# Table of calculated lattice parameter a and degree of spin polarisation near the Fermi level: crystals with the Heusler structure

Below are 9 crystals with the Heusler structure, each with its lattice parameter a and degree of spin polarisation near the Fermi level as calculated with r2SCAN in VASP 6.6.1.

| crystal | a (Å) | degree of spin polarisation (%) |
|---|---|---|
| MnAu2Sn | 6.6853 | 34.3 |
| MnPt2Sb | 6.4829 | 6.1 |
| FeRu2Sn | 6.1901 | 14.1 |
| CuRu2Sn | 6.1744 | 52.6 |
| MnNi2Hg | 6.0488 | 8.4 |
| NbAlCo2 | 5.9303 | 100.0 |
| TiAlFe2 | 5.7926 | 91.2 |
| MnAlNi2 | 5.7641 | 48.7 |
| MnCo2Si | 5.5854 | 98.9 |

Where the degree of spin polarisation near the Fermi level is higher, the lattice parameter a is mostly smaller. The tendency does not hold between MnAu2Sn and MnNi2Hg: the degree of spin polarisation near the Fermi level is 34.3 % for MnAu2Sn and 8.4 % for MnNi2Hg, but the lattice parameter a is 6.6853 Å for MnAu2Sn and 6.0488 Å for MnNi2Hg, so MnAu2Sn has the larger lattice parameter a. Averaged over the 3 crystals that contain aluminium, the degree of spin polarisation near the Fermi level is 80.0 %, compared with 35.7 % for the rest.